This entry records calculated formation energy and maximum atomic spin moment for 12 crystals that contain zinc. All values were obtained with PBE+U as implemented in VASP 6.6.1.

| crystal | formation energy (eV/atom) | max. spin moment of an atom (μB) |
|---|---|---|
| V2Zn2Hg2O9 (P-3c1) | -1.590 | 0.00 |
| Zn2Ni2OF6 (Fd-3m) | -2.191 | 1.83 |
| ZnNi5O8 (F-43m) | -1.130 | 2.01 |
| V4ZnCoO8 (I-4) | -2.300 | 2.66 |
| Zn7Co2NiO10 (P3m1) | -1.598 | 2.69 |
| Rb4ZnCo3F12 (Cmmm) | -2.663 | 2.79 |
| ZnCrAgF6 (P4_2nm) | -2.464 | 2.93 |
| Zn2Fe2OF6 (Fd-3m) | -2.288 | 3.78 |
| Mn4ZnNiO8 (C2/m) | -1.726 | 3.93 |
| LiZnFeF6 (P-31c) | -2.762 | 4.42 |
| EuZnSi2 (I4_1/amd) | -0.314 | 6.68 |
| GdZn4Al4Fe4 (I4/mmm) | -0.245 | 6.97 |

No clear relation between the formation energy and the maximum atomic spin moment is apparent in this table. For the 5 entries that contain fluorine, the formation energy averages -2.474 eV/atom. The remaining entries average -1.272 eV/atom. Of the crystals in the table, GdZn4Al4Fe4 has the highest formation energy (-0.245 eV/atom) and LiZnFeF6 the lowest (-2.762 eV/atom).